We calculated the density and volume per atom for 13 crystals of two elements using PBEsol in the unnamed code, and the results are gathered in the table. Keep in mind that the mean atomic mass is simply worked out from the formula and is not an output of the calculations.

| crystal | structure | density (g/cm³) | volume per atom (Å³) | mean atomic mass (u) |
|---|---|---|---|---|
| HfIr3 | Cu3Au type | 20.75 | 15.11 | 188.79 |
| TaN | I4_1md | 15.23 | 10.63 | 97.48 |
| PbO | rock salt | 10.68 | 17.35 | 111.60 |
| YbB2 | P6/mmm | 9.62 | 11.20 | 64.89 |
| TiCo3 | Cu3Au type | 8.49 | 10.98 | 56.17 |
| NiGe3 | Cu3Au type | 7.37 | 15.57 | 69.15 |
| HfSi3 | Cu3Au type | 7.19 | 15.18 | 65.69 |
| NbH2 | fluorite | 6.82 | 7.70 | 31.64 |
| Al2Ni3 | P4/mmm | 6.68 | 11.44 | 46.01 |
| GaSb | zinc blende | 5.57 | 28.53 | 95.74 |
| AlCo | rock salt | 5.38 | 13.25 | 42.96 |
| CoSi2 | P6/mmm | 5.26 | 12.12 | 38.37 |
| BP | rock salt | 3.52 | 9.86 | 20.89 |

There is a general tendency for a higher mean atomic mass to go with a higher density. Do not expect it to hold for every pair. A case that breaks the pattern is GaSb. Its mean atomic mass of 95.74 u is higher than the 56.17 u of TiCo3, and yet its density, at 5.57 g/cm³, is lower than the 8.49 g/cm³ of TiCo3. Although the atoms of GaSb are heavier than those of TiCo3, each takes more room (28.53 Å³ against 10.98 Å³). As density is mean atomic mass divided by volume per atom, this makes GaSb the less dense one. There is also an exception in NiGe3 relative to YbB2. Its mean atomic mass of 69.15 u is higher than the 64.89 u of YbB2, but its density of 7.37 g/cm³ is lower than YbB2's 9.62 g/cm³. Why is NiGe3 less dense than YbB2 despite its heavier atoms? Its atoms occupy more space, 15.57 Å³ compared with 11.20 Å³, and density is just mean atomic mass over volume per atom. The highest density in the table belongs to HfIr3, at 20.75 g/cm³. At the other end, BP has the lowest density, at 3.52 g/cm³.